We calculated the minimum optical phonon frequency and elastic constant C44 of 7 crystals of space group P3m1 that contain iodine with PET-OMat-S+D3(BJ) as implemented in UPET 0.3.1, and the table that follows reports the values obtained. The mean atomic mass in the table is not a result of the calculations but follows directly from the chemical formula.

```
crystal  mean atomic mass (u)  min. optical phonon at Γ (cm⁻¹)  C44 (GPa)
Be2PI                   43.97                             57.2          6
Be2SbI                  66.67                             46.6         15
ZrPI                    83.03                             92.0         12
Be2BiI                  88.48                             36.9         14
ZnPbI4                 130.03                             15.6          5
CdPbI4                 137.87                             15.7          6
HgPbI4                 152.56                             14.3          2
```

Crystals with a higher mean atomic mass tend to have a lower minimum optical phonon frequency, although the trend is not strict. One pair that departs from this trend is ZrPI and Be2PI. Although the mean atomic mass of ZrPI is higher (83.03 u compared with 43.97 u), its minimum optical phonon frequency of 92.0 cm⁻¹ is higher than the 57.2 cm⁻¹ found for Be2PI. The 3 crystals that contain lead have a mean minimum optical phonon frequency of 15.2 cm⁻¹, while the remaining crystals average 58.2 cm⁻¹.